**Comparing volume per atom, density of states near the Fermi level, lattice parameter b and density across crystals of space group P2/m that contain selenium**

The table below gives the volume per atom, density of states near the Fermi level, lattice parameter b and density for 10 crystals of space group P2/m that contain selenium. All numbers come from PBE+D3(BJ) calculations run in GPAW.

```
crystal     volume per atom (Å³)  DOS within 0.2 eV of the Fermi level (states/eV per atom)   b (Å)  density (g/cm³)
ZrWTe2Se2                   23.4                                                        0.6  3.5893              8.1
NbVSe4                      19.9                                                        0.5  3.3851              6.4
NbSnTe2Se2                  26.3                                                        0.4  3.6667              6.6
TaSnSe4                     24.2                                                        0.4  3.6224              7.1
HfTaSe4                     22.4                                                        0.4  3.5626              8.4
ZrSnSe4                     25.1                                                        0.2  3.7644              5.8
HfSnSe4                     25.1                                                        0.2  3.7535              6.8
NbSbSe4                     24.0                                                        0.2  3.6655              6.1
ScNbSe4                     22.1                                                        0.2  3.5708              5.7
Al4Te3Se3                   24.0                                                        0.2  3.7623              5.0
```

In most cases, a higher density of states near the Fermi level goes with a higher density. Comparing NbVSe4 and TaSnSe4 shows an exception. The density of states near the Fermi level is higher for NbVSe4 (0.5 states/eV per atom) than for TaSnSe4 (0.4 states/eV per atom). The density, however, is lower for NbVSe4 (6.4 g/cm³) than for TaSnSe4 (7.1 g/cm³). The table spans values of the density from 5.0 g/cm³ to 8.4 g/cm³. The top value is found for HfTaSe4. The bottom value is found for Al4Te3Se3.